I ran PBEsol calculations in the unnamed plane-wave code for 8 crystals of space group I4/mmm that contain chlorine, and the table gives the resulting band gap and mean nearest-neighbour distance.

| crystal | band gap (eV) | mean nearest-neighbour distance (Å) |
|---|---|---|
| Cs3KI2Cl2 | 4.1 | 3.48 |
| K4I2BrCl | 3.6 | 3.52 |
| Ag5BrCl4 | 0.4 | 2.70 |
| Cu5BrCl4 | 0.3 | 2.45 |
| In2NiCl4 | 0.0 | 2.52 |
| Ca3Cu2Cl2O4 | 0.0 | 2.22 |
| Au5BrCl4 | 0.0 | 2.43 |
| Ba2Fe2Se2Cl2O | 0.0 | 2.64 |

There is a general tendency for the mean nearest-neighbour distance to be larger in crystals whose band gap is larger, with some departures. Compare Cu5BrCl4 with Ba2Fe2Se2Cl2O. The band gap is 0.3 eV for Cu5BrCl4 and 0.0 eV for Ba2Fe2Se2Cl2O, so it is larger for Cu5BrCl4, yet the mean nearest-neighbour distance of Cu5BrCl4, 2.45 Å, is smaller than the 2.64 Å of Ba2Fe2Se2Cl2O. Along Cu5BrCl4 0.3 eV, Ag5BrCl4 0.4 eV, Au5BrCl4 0.0 eV, where a single element moves down its group, the band gap goes up at some steps and down at others.